**Data set on crystals that contain silver: density and mean nearest-neighbour distance**

For 17 crystals that contain silver, the density and mean nearest-neighbour distance were computed with MACE-MPA-0 using MACE, and the results are collected in the following table. The mean atomic mass listed for each crystal is fixed by its formula rather than computed.

```
crystal      structure  mean atomic mass (u)  density (g/cm³)  mean nearest-neighbour distance (Å)
In3Ag2Au9Pd       P3m1                   163             12.8                               2.7756
CuAgHgI4          P222                   126              5.5                               2.7089
AgPtMo2           Pmm2                   124             13.0                               2.7267
Ag2Te           I4/mmm                   114              7.5                               2.9221
Co3Ag5PdSn3       P3m1                    98              9.6                               2.6955
AgMo5             P2/m                    98             10.1                               2.6793
InAgSeO           P3m1                    79              6.2                               2.3716
CoAgAs4           R-3m                    78              6.9                               2.5299
Ni2AgGe        Heusler                    74              9.3                               2.5894
Ag5SnPbO6         P312                    74              8.1                               2.1830
Ti2Ag           I4/mmm                    68              6.5                               2.8270
TiAg2HgO4        P-3m1                    66              7.6                               2.0913
CuAgO             Cmme                    62              6.6                               1.9396
CuAg2AsS4          I-4                    60              4.6                               2.3373
LiTi4CuAg2        P4mm                    60              5.9                               2.7483
Li3Ag2BrCl4        R3m                    46              3.1                               2.4755
Li2NbAgO4        P-6m2                    35              4.4                               2.0248
```

In general, the density is higher where the mean atomic mass is higher. This does not hold for CuAgHgI4 compared with Ni2AgGe. With a higher mean atomic mass, 126 u versus 74 u, CuAgHgI4 nonetheless has a lower density, 5.5 g/cm³ versus 9.3 g/cm³. CuAgHgI4 is less dense than Ni2AgGe despite its heavier atoms. This follows from the larger volume per atom of CuAgHgI4, 37.95 Å³ against 13.36 Å³. For the subset of 3 crystals that contain lithium, the average density amounts to 4.5 g/cm³, whereas the other crystals average 8.2 g/cm³.